# Density of states near the Fermi level and maximum atomic spin moment of films with (11-20) faces

The table below holds calculated values of density of states near the Fermi level and maximum atomic spin moment for 7 films with (11-20) faces. All of them come from WC runs in SIESTA. The calculations start from structures already relaxed with PBEsol.

| crystal | crystal structure | film | DOS within 0.2 eV of the Fermi level (states/eV per atom) | max. spin moment of an atom (μB) |
|---|---|---|---|---|
| FePt(11-20) | R-3m | 8.1 Å | 0.9 | 3.2 |
| CrCdSe2(11-20) | R3m | 8.3 Å | 0.2 | 4.0 |
| CoAg(11-20) | WC type | 8.0 Å | 1.1 | 1.8 |
| CrPtTe2(11-20) | P-3m1 | 4.2 Å | 0.5 | 3.2 |
| MnZnO2(11-20) | P-6m2 | 3.6 Å | 0.2 | 4.5 |
| Mn2BiAs(11-20) | P-6m2 | 3.8 Å | 0.6 | 3.3 |
| CoCu(11-20) | WC type | 7.4 Å | 1.1 | 1.8 |

The table shows a tendency for the maximum atomic spin moment to decrease as the density of states near the Fermi level increases. Compare Mn2BiAs(11-20) with CrPtTe2(11-20): Mn2BiAs(11-20) has the higher density of states near the Fermi level (0.6 states/eV per atom versus 0.5 states/eV per atom) but the larger maximum atomic spin moment (3.3 μB versus 3.2 μB).